## Crystals that contain oxygen: calculated band gaps

For this exercise we take 17 crystals that contain oxygen and tabulate their band gaps, values that were calculated with G0W0@PBEsol using VASP. The calculations were done on structures relaxed beforehand with a separate method, PBEsol. Only the mean atomic mass does not stem from the calculations, since the formula already determines it.

```
crystal     structure  mean atomic mass (u)  band gap (eV)
VAlO4         P-42_1m                  23.7          2.117
Si3GeO8          Pmmm                  23.7          6.669
MgTi2GeO6          R3                  28.9          2.666
Li2PdO2          Immm                  30.5          2.951
YAlO3             R32                  32.8          6.183
MgZn2O3          P3m1                  33.8          2.751
LaYAl2O6          R32                  37.8          6.907
AlInO3       P6_3/mmc                  38.0          4.097
ZrO2         fluorite                  41.1          4.885
BaSrTi2O6         R3m                  41.7          3.712
LaTaSi2O8       I-4m2                  42.0          4.914
BaTiO3            R3m                  46.6          3.990
BaMgCdTeO6      F-43m                  49.8          1.253
HfGeO4           Cmmm                  52.5          3.435
PbTiO3           P4mm                  60.6          3.541
Ba2LaTaO6         R-3                  69.1          5.146
HfO2         P4_2/nmc                  70.2          6.239
```

Of all the crystals in the table, LaYAl2O6 has the largest band gap, 6.907 eV, and BaMgCdTeO6 the smallest, 1.253 eV. If we compare the band gap with the mean atomic mass, no clear pattern emerges from these crystals. Among the crystals, 3 contain magnesium. Their mean band gap is 2.223 eV, against 4.628 eV for the others.